## Computed Fermi velocity and formation energy for crystals that contain mercury

Listed below are the Fermi velocity and formation energy of 12 crystals that contain mercury, as calculated with PBEsol using GPAW 26.7.0.

| crystal | structure | mean Fermi velocity (×10⁵ m/s) | formation energy (eV/atom) |
|---|---|---|---|
| InHg2 | I4/mmm | 13.1 | -0.02 |
| MgHg | R-3m | 11.4 | -0.22 |
| NaHg | CsCl type | 10.7 | -0.23 |
| NaHg3 | Cu3Au type | 10.3 | -0.20 |
| Ag2HgGe | F-43m | 8.5 | 0.17 |
| Na3Hg | Fm-3m | 8.1 | -0.13 |
| Hg2Pd | P4/mmm | 8.0 | -0.20 |
| Hg2AsF | P3m1 | 6.4 | -0.38 |
| HgCdSe2 | P4/mmm | 6.0 | -0.30 |
| Hg2AsI | R-3m | 6.0 | -0.07 |
| YHg | R-3m | 4.9 | -0.44 |
| GaHgRe2 | P4/mmm | 4.7 | 0.65 |

The Fermi velocity does not follow the formation energy in any clear way for these crystals. Of the crystals listed, InHg2 has the highest Fermi velocity (13.1 ×10⁵ m/s) and GaHgRe2 the lowest Fermi velocity (4.7 ×10⁵ m/s).